Young's modulus, volume per atom and band gap of 7 crystals of four elements, from r2SCAN calculations in VASP.

| crystal | structure | Young's modulus (GPa) | volume per atom (Å³) | band gap (eV) |
|---|---|---|---|---|
| Mg2BiSb3O12 | Cmm2 | 247 | 11.6 | 1.1 |
| Ga4SiGeSe2 | I-4 | 92 | 23.4 | 1.1 |
| AlInB2N4 | P-4m2 | 362 | 9.0 | 2.2 |
| CaGe2PbO6 | Fm-3m | 318 | 10.9 | 0.7 |
| In2CdSnAs4 | I-42m | 70 | 28.5 | 0.0 |
| InCdPS | R3m | 69 | 25.6 | 1.1 |
| YSc2AlN4 | P2/m | 335 | 11.6 | 0.7 |

- AlInB2N4 has the highest Young's modulus (362 GPa), and InCdPS has the lowest Young's modulus (69 GPa).
- Mostly, a crystal with a higher Young's modulus has a smaller volume per atom.
- Against the trend, In2CdSnAs4 has a higher Young's modulus than InCdPS, 70 GPa against 69 GPa, while its volume per atom of 28.5 Å³ is larger than the 25.6 Å³ of InCdPS.

Whether each of these crystals can be made is not shown by such calculations, and some are known only on paper.